For this entry we calculated the effective hole mass, band gap and effective electron mass of 11 crystals that contain sulfur, using WC as implemented in GPAW 26.7.0. Before these calculations, all structures had been relaxed with PBEsol. No calculation is needed for the mean atomic mass: it follows from the chemical formula.

| crystal | structure | mean atomic mass (u) | hole mass (mₑ) | band gap (eV) | electron mass (mₑ) |
|---|---|---|---|---|---|
| Cd4Te2SeS | Pmm2 | 101.98 | 0.13 | 0.382 | 0.05 |
| Cd2SeS | R3m | 83.96 | 0.18 | 0.558 | 0.07 |
| TiSeS | I2_12_12_1 | 52.97 | 0.76 | 0.918 | 1.31 |
| Si2SnPbS6 | R3 | 57.44 | 0.52 | 1.139 | 0.71 |
| GeCS4 | I-4 | 35.48 | 0.47 | 1.730 | 0.79 |
| Zn2BeS3 | Imm2 | 39.33 | 0.44 | 2.854 | 0.22 |
| MgCd2S3 | P3m1 | 57.55 | 0.39 | 1.465 | 0.16 |
| SiGeS4 | I-4 | 38.16 | 1.11 | 2.249 | 0.80 |
| WS3 | P4/ncc | 70.00 | 1.55 | 0.923 | 0.39 |
| Cd4HgS5 | Imm2 | 81.05 | 0.21 | 0.622 | 0.08 |
| Zn2Pb2SeS3 | P3m1 | 90.04 | 0.51 | 0.608 | 0.41 |

If you sort by mean atomic mass, you will see the band gap fall as the mean atomic mass rises for most of the crystals, though not for every one. Take Zn2BeS3 (mean atomic mass 39.33 u, band gap 2.854 eV) and GeCS4 (mean atomic mass 35.48 u, band gap 1.730 eV). The first has the higher mean atomic mass, but its band gap is larger, which goes against the trend. MgCd2S3 and TiSeS likewise do not follow the tendency. Although MgCd2S3 has the higher mean atomic mass of the two (57.55 u versus 52.97 u), MgCd2S3 has a larger band gap, with 1.465 eV versus 0.918 eV for TiSeS. Of all the entries, Zn2BeS3 has the largest band gap, at 2.854 eV, and Cd4Te2SeS has the smallest, at 0.382 eV. For the 4 entries that contain selenium, the mean band gap comes to 0.617 eV. For all other entries it is 1.569 eV.